**A comparison of mean nearest-neighbour distance and surface energy among films that contain gold**

For each of 14 films that contain gold, we calculated the mean nearest-neighbour distance and surface energy with r2SCAN, using VASP.

| crystal | crystal structure | film | mean nearest-neighbour distance (Å) | surface energy (J/m²) |
|---|---|---|---|---|
| RbAuI3(100) | C2/m | 11.7 Å | 2.8504 | 0.13 |
| K2Au3(100) | Immm | 9.7 Å | 2.9518 | 0.41 |
| Ca2AuBi(110) | Heusler | 5.3 Å | 3.0575 | 0.56 |
| In2Au(110) | antifluorite | 6.9 Å | 2.8343 | 0.65 |
| AgAu2(0001) | CdI2 type | 7.0 Å | 2.8926 | 0.74 |
| Cu3AuSn4(10-10) | P-3m1 | 10.8 Å | 2.5897 | 0.80 |
| AgAu3(111) | Cu3Au type | 9.4 Å | 2.8942 | 0.89 |
| BeAu(001) | P2_13 | 11.6 Å | 2.3985 | 1.14 |
| TiAu4(110) | I4/m | 4.6 Å | 2.7241 | 1.16 |
| LuAu(110) | CsCl type | 14.8 Å | 2.9625 | 1.17 |
| AuW(110) | CsCl type | 4.5 Å | 2.6994 | 1.22 |
| Cu3Au(111) | Cu3Au type | 6.4 Å | 2.5854 | 1.32 |
| Au2O3(010) | Fdd2 | 9.6 Å | 1.9762 | 1.42 |
| InAuO2(10-10) | R-3m | 4.8 Å | 2.0238 | 1.55 |

The surface energy ranges from 0.13 J/m² for RbAuI3(100) to 1.55 J/m² for InAuO2(10-10). In this set, a larger mean nearest-neighbour distance generally comes with a lower surface energy, although the relation is not strict. Compare LuAu(110) and In2Au(110). The mean nearest-neighbour distance of LuAu(110) (2.9625 Å) is larger than that of In2Au(110) (2.8343 Å), but the surface energy of LuAu(110) (1.17 J/m²) is higher than that of In2Au(110) (0.65 J/m²). Although the mean nearest-neighbour distance of RbAuI3(100) (2.8504 Å) is close to that of AgAu2(0001) (2.8926 Å), their surface energy differs clearly, at 0.13 J/m² and 0.74 J/m².